Computed density of states near the Fermi level and maximum atomic spin moment of crystals that contain copper

For 10 crystals that contain copper, the density of states near the Fermi level and maximum atomic spin moment given below were calculated with PBEsol using GPAW. Each crystal structure had been relaxed with PBE beforehand.

| crystal | DOS within 0.2 eV of the Fermi level (states/eV per atom) | max. spin moment of an atom (μB) |
|---|---|---|
| FeCuSe2 (P3m1) | 1.0 | 3.046 |
| TiCu (Pmma) | 1.3 | 0.000 |
| Al2CoCu (P4/mmm) | 0.5 | 0.301 |
| Mn3CuAu2Sn2 (Amm2) | 0.7 | 3.246 |
| CoCu (WC type) | 1.0 | 1.694 |
| Fe2CoCu (P2/m) | 0.9 | 2.505 |
| CdCu2O3 (I-4m2) | 1.0 | 0.000 |
| YFeCu (Imma) | 1.2 | 1.761 |
| Al2CoCu (P-6m2) | 0.5 | 0.755 |
| CoCuPt (P3m1) | 1.0 | 1.802 |

In this table, the maximum atomic spin moment and the density of states near the Fermi level show no clear relation. Averaged over the 3 crystals that contain iron, the maximum atomic spin moment is 2.437 μB. For the remaining crystals the mean is 1.114 μB.